**Calculated band gaps of crystals of space group C2/m**

For 6 crystals of space group C2/m, the band gaps were calculated with PBE+D4 using CP2K 2026.2, and the results are gathered in the following table. The geometries were not relaxed anew here, but taken from an earlier relaxation with PBEsol. It should be kept in mind that the mean atomic mass is determined by the formula and is not an outcome of the calculations.

\begin{tabular}{lrr}
\hline
crystal & band gap (eV) & mean atomic mass (u) \\
\hline
LiAu7O4 & 0.414 & 120.8 \\
LiAg7O4 & 0.467 & 68.8 \\
LiCu7O4 & 0.890 & 43.0 \\
Ga2O3 & 2.238 & 37.5 \\
Rb2TeO3 & 3.537 & 57.8 \\
Ba2CaB2O6 & 4.213 & 39.3 \\
\hline
\end{tabular}

- In most cases, a crystal whose mean atomic mass is higher than that of another has the smaller band gap of the two, though some pairs depart from this pattern.
- An exception can be seen in Rb2TeO3 compared with LiCu7O4, since Rb2TeO3 has a higher mean atomic mass (57.8 u as opposed to 43.0 u) but a larger band gap (3.537 eV as opposed to 0.890 eV).
- The mean band gap is 0.590 eV among the 3 crystals that contain lithium and 3.329 eV among those that do not.
- Each step down the group in the series LiCu7O4 0.890 eV, LiAg7O4 0.467 eV, LiAu7O4 0.414 eV brings a decrease in the band gap.
- Within this set, Ba2CaB2O6 has the largest band gap, at 4.213 eV, whereas LiAu7O4 has the smallest band gap, at 0.414 eV.